Calculated values of formation energy and maximum atomic spin moment for crystals of three elements

Using PBE in GPAW, we calculate the formation energy and maximum atomic spin moment for each of 10 crystals of three elements. The table shows the values.

```
crystal           formation energy (eV/atom)  max. spin moment of an atom (μB)
MnCd3O4 (Pm-3m)                      -1.0104                              4.36
Mn2ZnPt (P4/mmm)                     -0.1320                              3.45
BaMn2O3 (Cmmm)                       -1.7084                              3.45
FeCoPd (I4mm)                         0.0186                              2.84
FeCo2Ni (C2/m)                        0.0003                              2.61
Cd3CoS4 (Amm2)                       -0.4843                              2.27
TaCrCo (P3m1)                         0.1771                              1.60
CoNiRu (P3m1)                         0.1549                              1.57
FeCo3S8 (R-3)                        -0.4022                              0.83
TiCu4W (F-43m)                        0.2003                              0.55
```

Sorting the rows by maximum atomic spin moment shows that the formation energy mostly drops along the way, so a larger maximum atomic spin moment tends to mean a lower formation energy. FeCoPd and FeCo3S8 go against this tendency. The maximum atomic spin moment of FeCoPd is larger (2.84 μB against 0.83 μB), yet its formation energy is higher (0.0186 eV/atom against -0.4022 eV/atom). The comparison of Mn2ZnPt with Cd3CoS4 gives a further exception. Although Mn2ZnPt has the larger maximum atomic spin moment, with 3.45 μB against 2.27 μB, its formation energy (-0.1320 eV/atom) is higher than the value for Cd3CoS4 (-0.4843 eV/atom). The formation energy ranges from -1.7084 eV/atom for BaMn2O3 to 0.2003 eV/atom for TiCu4W. The 3 crystals that contain manganese have a mean formation energy of -0.9503 eV/atom, the others one of -0.0479 eV/atom.